The table below lists the band gap, mean nearest-neighbour distance and surface energy of 8 films with (11-20) faces, all calculated with PBE in GPAW.

| crystal | crystal structure | film | band gap (eV) | mean nearest-neighbour distance (Å) | surface energy (J/m²) |
|---|---|---|---|---|---|
| GeSiC2(11-20) | R3m | 4.8 Å | 0.0 | 1.677 | 1.7 |
| Ti2NCl(11-20) | P-6m2 | 6.0 Å | 0.0 | 2.141 | 0.9 |
| BaGaCu2(11-20) | R-3m | 8.7 Å | 0.0 | 2.672 | 0.7 |
| BeGeAs2(11-20) | R3m | 9.7 Å | 0.2 | 2.295 | 0.7 |
| YBiO3(11-20) | P3m1 | 3.8 Å | 3.3 | 2.149 | 0.4 |
| MgZnSe2(11-20) | R3m | 4.1 Å | 2.7 | 2.428 | 0.3 |
| Zn3Te2Se(11-20) | P3m1 | 6.4 Å | 1.8 | 2.529 | 0.3 |
| AuGe2SbTe5(11-20) | P3m1 | 6.3 Å | 0.0 | 2.730 | 0.2 |

A quick scan shows that the surface energy ranges from 0.2 J/m² for AuGe2SbTe5(11-20) up to 1.7 J/m² for GeSiC2(11-20). One trend stands out: when the surface energy is higher, the mean nearest-neighbour distance is in most cases smaller. Looking closely, BaGaCu2(11-20) and MgZnSe2(11-20) do not fit the pattern. The surface energy is 0.7 J/m² for BaGaCu2(11-20) and 0.3 J/m² for MgZnSe2(11-20), while the mean nearest-neighbour distance is 2.672 Å for BaGaCu2(11-20) and 2.428 Å for MgZnSe2(11-20), so the mean nearest-neighbour distance of BaGaCu2(11-20) is larger.